### Table of minimum direct gap and lattice parameter a for crystals of space group P3m1 that contain tellurium

All 11 crystals of space group P3m1 that contain tellurium in the table were calculated in VASP with rev-vdW-DF2, and the minimum direct gap and lattice parameter a given are the resulting values.

\begin{tabular}{lrr}
\hline
crystal & minimum direct gap (eV) & a (Å) \\
\hline
PbBi2Sb2Te7 & 0.199 & 4.409 \\
SnBi2Sb2Te7 & 0.153 & 4.394 \\
GeBi3SbTe7 & 0.317 & 4.367 \\
Zn2SnTe3 & 1.005 & 4.354 \\
LaGe2SbTe5 & 0.668 & 4.342 \\
YGeSb3Te7 & 0.432 & 4.301 \\
ScGe2BiTe5 & 0.670 & 4.240 \\
Sc2GeSb2Te7 & 0.524 & 4.206 \\
Mo4TeSe4S3 & 0.691 & 3.279 \\
W2TeS3 & 1.020 & 3.256 \\
WMoTeS3 & 1.180 & 3.253 \\
\hline
\end{tabular}

Of all the entries, PbBi2Sb2Te7 comes out with the largest lattice parameter a (4.409 Å) and WMoTeS3 with the smallest lattice parameter a (3.253 Å). The minimum direct gap and the lattice parameter a run roughly against each other in this table, in that a larger minimum direct gap usually comes with a smaller lattice parameter a. Comparing Zn2SnTe3 and Sc2GeSb2Te7 shows an exception. The minimum direct gap is larger for Zn2SnTe3 (1.005 eV) than for Sc2GeSb2Te7 (0.524 eV). The lattice parameter a, however, is larger for Zn2SnTe3 (4.354 Å) than for Sc2GeSb2Te7 (4.206 Å). Taking only the 3 crystals that contain sulfur, the mean lattice parameter a is 3.263 Å. For the others it is 4.327 Å. The minimum direct gap of Zn2SnTe3 and of W2TeS3 is nearly identical, at 1.005 eV and 1.020 eV, yet the lattice parameter a is 4.354 Å for Zn2SnTe3 and 3.256 Å for W2TeS3.